We compute the effective electron mass, density and effective hole mass of 9 crystals that contain strontium with PBE, using GPAW 26.7.0, and collect the results in the table below.

```json
[
  {"crystal": "SrMg2SnH8", "structure": "P-3m1", "electron mass (mₑ)": 0.4, "density (g/cm³)": 2.199, "hole mass (mₑ)": 0.7},
  {"crystal": "K2SrSnCl6", "structure": "P4/mmm", "electron mass (mₑ)": 0.3, "density (g/cm³)": 2.313, "hole mass (mₑ)": 0.2},
  {"crystal": "SrLi3AlTe4", "structure": "P-43m", "electron mass (mₑ)": 0.3, "density (g/cm³)": 3.745, "hole mass (mₑ)": 0.8},
  {"crystal": "SrTe", "structure": "rock salt", "electron mass (mₑ)": 0.4, "density (g/cm³)": 4.709, "hole mass (mₑ)": 0.4},
  {"crystal": "SrTi2SnO6", "structure": "P4mm", "electron mass (mₑ)": 0.9, "density (g/cm³)": 4.928, "hole mass (mₑ)": 0.7},
  {"crystal": "BaSrTi2O6", "structure": "Pmm2", "electron mass (mₑ)": 0.6, "density (g/cm³)": 5.381, "hole mass (mₑ)": 1.2},
  {"crystal": "Sr2TiSnO6", "structure": "P4/m", "electron mass (mₑ)": 0.5, "density (g/cm³)": 5.606, "hole mass (mₑ)": 1.2},
  {"crystal": "Sr2InSbN4", "structure": "C2/m", "electron mass (mₑ)": 0.1, "density (g/cm³)": 6.539, "hole mass (mₑ)": 0.8},
  {"crystal": "SrPb3Te4", "structure": "Pm-3m", "electron mass (mₑ)": 0.1, "density (g/cm³)": 7.035, "hole mass (mₑ)": 0.1}
]
```

Of all entries, SrPb3Te4 shows the highest density, at 7.035 g/cm³, while SrMg2SnH8 shows the lowest density, at 2.199 g/cm³. Across the table, the density gives no clear indication of the effective electron mass. For the 4 entries that contain tin, the average density comes to 3.761 g/cm³, while the remaining entries average 5.482 g/cm³.